**Calculated outward shift of the neighbours and maximum shift of a host atom for molybdenum vacancies in crystals that contain sulfur**

The 9 molybdenum vacancies in crystals that contain sulfur in the table come with their outward shift of the neighbours and maximum shift of a host atom. These are GFN1-xTB results from tblite 0.8.0.

```
crystal	crystal structure	defect	mean outward shift of neighbours (Å)	max. shift of a host atom (Å)
WMoSe3S	P3m1	Mo vacancy, cell of 23 atoms	-0.223	0.383
Mo2Se3S	P3m1	Mo vacancy (next to 6 Se), −1% biaxial strain in the (0001) plane, cell of 23 atoms	-0.164	0.303
WMoSe2S2	P3m1	Mo vacancy (next to 3 S and 3 Se), cell of 35 atoms	-0.077	0.167
WMoSeS3	P3m1	Mo vacancy (next to 3 S and 3 Se), cell of 35 atoms	-0.073	0.208
W2Mo2Se7S	Cm	Mo vacancy (site 1 of 2), cell of 23 atoms	-0.021	0.668
NbMoS4	P-6m2	Mo vacancy, cell of 23 atoms	0.011	0.108
W2MoS6	–	Mo vacancy, sheet, cell of 35 atoms	0.033	0.098
WMoS4	–	Mo vacancy, sheet, cell of 35 atoms	0.034	0.101
NbWMo2S8	P3m1	Mo vacancy (site 2 of 2), cell of 35 atoms	0.038	0.096
```

- The outward shift of the neighbours ranges from -0.223 Å for the Mo vacancy in WMoSe3S to 0.038 Å for the Mo vacancy in NbWMo2S8.
- On the whole, the outward shift of the neighbours is smaller in crystals whose maximum shift of a host atom is larger.
- The Mo vacancy in W2Mo2Se7S breaks the pattern when set beside the Mo vacancy in Mo2Se3S. Its maximum shift of a host atom is larger (0.668 Å against 0.303 Å). Its outward shift of the neighbours, however, is larger (-0.021 Å against -0.164 Å).